Crystals with the Heusler structure that contain cobalt: Fermi velocity and volume per atom

The table below lists the Fermi velocity and volume per atom of 19 crystals with the Heusler structure that contain cobalt. I calculated all values with PBEsol in GPAW 26.7.0.

| crystal | mean Fermi velocity (×10⁵ m/s) | volume per atom (Å³) |
|---|---|---|
| LiSc2Co | 3.77 | 16.1 |
| CoW2Mo | 2.54 | 14.3 |
| InCo2Ge | 4.55 | 13.3 |
| MnCo2Sn | 5.25 | 12.9 |
| InFeCo2 | 5.59 | 12.8 |
| Co2PtGe | 2.46 | 12.5 |
| Al2CoRh | 3.75 | 12.4 |
| AlCo2W | 2.14 | 12.4 |
| Co2PdGe | 2.68 | 12.3 |
| Co2MoSi | 1.69 | 11.9 |
| Co2ReSi | 1.55 | 11.8 |
| GaFe2Co | 2.66 | 11.5 |
| MgCo2Si | 2.73 | 11.3 |
| AlFeCo2 | 5.97 | 11.2 |
| Co2NiGe | 2.33 | 11.0 |
| TiBeCo2 | 3.24 | 10.6 |
| BeGaCo2 | 3.93 | 10.2 |
| BeCo2Ge | 2.90 | 10.1 |
| LiCo2Si | 3.59 | 10.0 |

- No crystal in the table has a volume per atom above that of LiSc2Co (16.1 Å³) or below that of LiCo2Si (10.0 Å³).
- The volume per atom and Fermi velocity columns show no clear relation to each other.
- Moving one element down its group gives Co2NiGe 11.0 Å³, Co2PdGe 12.3 Å³, Co2PtGe 12.5 Å³. The volume per atom increases throughout.